Point defects in crystals that contain oxygen, calculated maximum atomic spin moment and gap between filled and empty levels

This table holds calculated maximum atomic spin moment and gap between filled and empty levels for 11 point defects in crystals that contain oxygen. The method was BEEF-vdW, and the program was VASP. Structures come from an earlier relaxation with r2SCAN.

| crystal | crystal structure | defect | max. spin moment of an atom (μB) | gap between filled and empty levels (eV) |
|---|---|---|---|---|
| In2Si2O7 | C2/m | As-doped, cell of 44 atoms | 0.3 | 0.796 |
| Ba2ZrO4 | I4/mmm | Cs-doped, cell of 35 atoms | 0.1 | 0.000 |
| ScTaO4 | P2/c | Mo-doped, cell of 24 atoms | 0.8 | 0.188 |
| Ba2LaNbO6 | C2/m | 25% Sn | 0.1 | 0.000 |
| BiFeO3 | R3c | Cr-doped, cell of 30 atoms | 3.8 | 0.657 |
| InGaZnO4 | R3m | Ca-doped, cell of 28 atoms | 0.1 | 0.000 |
| BaZrO3 | cubic perovskite | P-doped, cell of 40 atoms | 0.3 | 0.352 |
| Ca2Sn3O8 | C2/m | Ga-doped, cell of 26 atoms | 0.1 | 0.000 |
| AlCuO2 | P6_3/mmc | Cd-doped, cell of 32 atoms | 0.2 | 0.000 |
| Mg2BiAsO6 | Cmcm | 4.17% P | 0.3 | 0.842 |
| BaCu2O2 | I4_1/amd | P-doped, cell of 30 atoms | 0.2 | 0.147 |

In most cases, where the gap between filled and empty levels is larger, the maximum atomic spin moment is larger. As-doped In2Si2O7 goes against this. Its gap between filled and empty levels is larger than that of Mo-doped ScTaO4 (0.796 eV against 0.188 eV). Yet its maximum atomic spin moment is smaller (0.3 μB against 0.8 μB).